## Crystals that contain aluminium: density and refractive index

For this part of the report we calculated the density and refractive index of 7 crystals that contain aluminium using r2SCAN in the unnamed code, and the results are collected in the table.

```
crystal           density (g/cm³)  long-wavelength refractive index
AlP (wurtzite)               2.34                              2.72
K2NaAlF6 (Fm-3m)             3.04                              1.40
Al5B3N8 (Pm)                 3.34                              2.12
Al2Ga3InP6 (C2)              3.68                              2.95
Al2GaB5N8 (Pm)               3.91                              2.17
AlN (NiAs type)              4.05                              2.21
Al2HgSe2 (R-3m)              4.88                              2.46
```

Of all the crystals in the table, Al2HgSe2 has the highest density (4.88 g/cm³) and AlP the lowest (2.34 g/cm³). Comparing the density with the refractive index does not show a clear pattern for these crystals.